Calculated maximum atomic spin moment and gap between filled and empty levels of iron-doped crystals

For 13 iron-doped crystals, I computed the maximum atomic spin moment and gap between filled and empty levels with VASP at the r2SCAN level, and the results are collected in the following table.

| crystal | crystal structure | defect | max. spin moment of an atom (μB) | gap between filled and empty levels (eV) |
|---|---|---|---|---|
| BaSnO3 | cubic perovskite | Fe-doped, cell of 40 atoms | 3.57 | 0.000 |
| Cr2CdSe4 | spinel | Fe-doped, cell of 28 atoms | 3.38 | 0.483 |
| CaV2O5 | Pmmn | Fe-doped, cell of 32 atoms | 3.98 | 0.079 |
| Zn3Hg2Se5 | R3m | Fe-doped, cell of 30 atoms | 3.46 | 0.000 |
| Cs2MnTe2 | C2/c | Fe-doped, cell of 30 atoms | 4.32 | 0.902 |
| Li2TiF6 | P4_2/mnm | Fe-doped, cell of 36 atoms | 3.42 | 0.327 |
| ZnSnO3 | R-3 | Fe-doped, cell of 40 atoms | 3.51 | 0.000 |
| MgAl2O4 | Cmcm | Fe-doped, cell of 42 atoms | 3.63 | 0.985 |
| CaLa2RuO6 | R-3 | Fe-doped, cell of 40 atoms | 1.83 | 0.478 |
| LiNbO3 | R3c | Fe-doped, cell of 40 atoms | 3.60 | 0.000 |
| Al2SiGeO7 | Cm | Fe-doped, cell of 44 atoms | 3.19 | 0.695 |
| VSe | Cmcm | Fe-doped, cell of 32 atoms | 3.33 | 0.704 |
| BaSrTi2O6 | I4mm | Fe-doped, cell of 30 atoms | 3.43 | 0.000 |

I find no clear connection between the maximum atomic spin moment and the gap between filled and empty levels of these crystals. The maximum atomic spin moment does not separate Fe-doped Cr2CdSe4 and Fe-doped BaSrTi2O6 (3.38 μB against 3.43 μB), but the gap between filled and empty levels does, at 0.483 eV and 0.000 eV.